# Calculated minimum direct gap and maximum zone-centre phonon frequency without LO shift of crystals that contain silicon

The table lists the minimum direct gap and maximum zone-centre phonon frequency without LO shift of 15 crystals that contain silicon. All values were calculated with PBEsol in the unnamed code.

| crystal | minimum direct gap (eV) | max. phonon at Γ, no LO shift (cm⁻¹) |
|---|---|---|
| HfSiC2 (R3m) | 1.2 | 776.1 |
| HfSiGe2O8 (P3m1) | 3.2 | 1129.6 |
| Ag2SiSe3 (Cmc2_1) | 0.7 | 437.9 |
| Si2GeN4 (R3m) | 2.6 | 931.2 |
| SiO2 (P6_522) | 5.9 | 1234.5 |
| Si14GeSn (P-42m) | 0.2 | 492.2 |
| Rb2Ag2SiGeO6 (C2) | 1.5 | 992.8 |
| Ti2Si3C5 (P3m1) | 1.2 | 849.5 |
| SiGe9 (I-4m2) | 0.2 | 387.8 |
| ZnAg2SiSe4 (I-4) | 0.8 | 384.6 |
| ZrSiO4 (P2) | 4.8 | 1064.6 |
| ZrSiGeN4 (Cm) | 0.3 | 953.2 |
| GaAuSiSe4 (I-4) | 1.1 | 404.9 |
| Si3Ge (P2/m) | 0.5 | 494.4 |
| CdCuAgSiS4 (I-4) | 0.9 | 492.1 |

The 4 crystals that contain oxygen have a mean minimum direct gap of 3.9 eV, the rest one of 0.9 eV. Ordering the crystals by rising maximum zone-centre phonon frequency without LO shift puts them roughly in order of rising minimum direct gap too. The tendency does not hold for ZrSiGeN4 and GaAuSiSe4. With 953.2 cm⁻¹, ZrSiGeN4 has a higher maximum zone-centre phonon frequency without LO shift than GaAuSiSe4 (404.9 cm⁻¹), while its minimum direct gap, 0.3 eV, is smaller than that of GaAuSiSe4 (1.1 eV).